Below are 11 films that contain nitrogen with their surface energy and density of states near the Fermi level. All values come from PBEsol calculations run in CP2K.

```
crystal            crystal structure    film  surface energy (J/m²)  DOS within 0.2 eV of the Fermi level (states/eV per atom)
Zr3Hf3SiC2N3(010)                 Cm  15.0 Å                  3.270                                                      0.310
ZrTi2N3(010)                    Immm   8.7 Å                  1.552                                                      0.456
HfTi2N3(10-10)                 P-3m1   7.9 Å                  2.961                                                      0.487
Hf2NbN3(001)                    Immm   9.5 Å                  3.102                                                      0.491
ZrTi4N5(001)                    Immm   7.6 Å                  2.993                                                      0.522
ZrHf3N4(11-20)                  R-3m   8.0 Å                  3.111                                                      0.524
WMoN2(100)                      Pmm2  12.8 Å                  2.263                                                      0.548
Ta3NbN4(100)                    Imm2   5.9 Å                  3.417                                                      0.601
HfMoN2(11-20)                  P-6m2   8.9 Å                  1.747                                                      0.602
TiMoN(11-20)                    P3m1   4.5 Å                  2.870                                                      0.631
Nb2Cr2CN(010)                 P2_1/m   9.1 Å                  3.415                                                      0.678
```

Knowing the surface energy of a crystal in this table says little about its density of states near the Fermi level. The mean density of states near the Fermi level is 0.453 states/eV per atom for the 4 crystals that contain zirconium and 0.577 states/eV per atom for all others.